For 13 sheets that contain antimony, we collect here the mean nearest-neighbour distance and band gap as calculated with r2SCAN+rVV10 using the unnamed code.

```json
[
  {"crystal": "Al3GaSbN3", "form": "2 layers", "mean nearest-neighbour distance (Å)": 2.01, "band gap (eV)": 0.00},
  {"crystal": "BSb", "form": "single layer", "mean nearest-neighbour distance (Å)": 2.14, "band gap (eV)": 0.44},
  {"crystal": "GeBiSbTe4", "form": "single layer", "mean nearest-neighbour distance (Å)": 2.98, "band gap (eV)": 0.56},
  {"crystal": "SnSb2Te2Se2", "form": "single layer", "mean nearest-neighbour distance (Å)": 2.90, "band gap (eV)": 0.57},
  {"crystal": "GeSb2Te2Se2", "form": "single layer", "mean nearest-neighbour distance (Å)": 2.85, "band gap (eV)": 0.59},
  {"crystal": "Bi2Sb2Te2SeS3", "form": "single layer", "mean nearest-neighbour distance (Å)": 2.77, "band gap (eV)": 0.61},
  {"crystal": "SiSbTe3", "form": "4 layers", "mean nearest-neighbour distance (Å)": 2.59, "band gap (eV)": 0.83},
  {"crystal": "GeSb2Te3Se", "form": "single layer", "mean nearest-neighbour distance (Å)": 2.91, "band gap (eV)": 0.90},
  {"crystal": "ScGe2SbS5", "form": "single layer", "mean nearest-neighbour distance (Å)": 2.63, "band gap (eV)": 0.93},
  {"crystal": "GeSb2Te2S2", "form": "single layer", "mean nearest-neighbour distance (Å)": 2.78, "band gap (eV)": 1.02},
  {"crystal": "BiSbTe3", "form": "single layer", "mean nearest-neighbour distance (Å)": 3.05, "band gap (eV)": 1.02},
  {"crystal": "Bi3SbTe6", "form": "single layer", "mean nearest-neighbour distance (Å)": 3.05, "band gap (eV)": 1.15},
  {"crystal": "MnSb2F12", "form": "2 layers", "mean nearest-neighbour distance (Å)": 1.91, "band gap (eV)": 2.62}
]
```

We find no consistent pattern linking the mean nearest-neighbour distance to the band gap in this table.